### Crystals of four elements: shear modulus, transverse speed of sound, Poisson's ratio and density

For 7 crystals of four elements, shear modulus, transverse speed of sound, Poisson's ratio and density were computed at the SevenNet-0 level using SevenNet and are summarized in the table.

<table>
<tr><th>crystal</th><th>structure</th><th>shear modulus (GPa)</th><th>transverse speed of sound (km/s)</th><th>Poisson's ratio</th><th>density (g/cm³)</th></tr>
<tr><td>Ti2CoNi2Si4</td><td>P3m1</td><td>15</td><td>1.7</td><td>0.45</td><td>5.133</td></tr>
<tr><td>HfTiCrN3</td><td>Imm2</td><td>84</td><td>3.1</td><td>0.35</td><td>8.687</td></tr>
<tr><td>Zn4TeSe2S</td><td>P3m1</td><td>19</td><td>2.0</td><td>0.34</td><td>4.965</td></tr>
<tr><td>Ba2Cu3AgO4</td><td>C2/m</td><td>22</td><td>1.9</td><td>0.34</td><td>5.967</td></tr>
<tr><td>Al2In3AsP4</td><td>Cm</td><td>29</td><td>2.7</td><td>0.30</td><td>4.050</td></tr>
<tr><td>La3Si2N3O4</td><td>I-4m2</td><td>94</td><td>3.8</td><td>0.28</td><td>6.661</td></tr>
<tr><td>Ba2ScBiO6</td><td>P4/mmm</td><td>68</td><td>3.2</td><td>0.24</td><td>6.674</td></tr>
</table>

A higher shear modulus is mostly accompanied by a higher transverse speed of sound. HfTiCrN3 deviates from this trend: its shear modulus (84 GPa) exceeds that of Ba2ScBiO6 (68 GPa), yet its transverse speed of sound (3.1 km/s) is lower than that of Ba2ScBiO6 (3.2 km/s). La3Si2N3O4 has the highest shear modulus in the table (94 GPa), and Ti2CoNi2Si4 has the lowest shear modulus (15 GPa).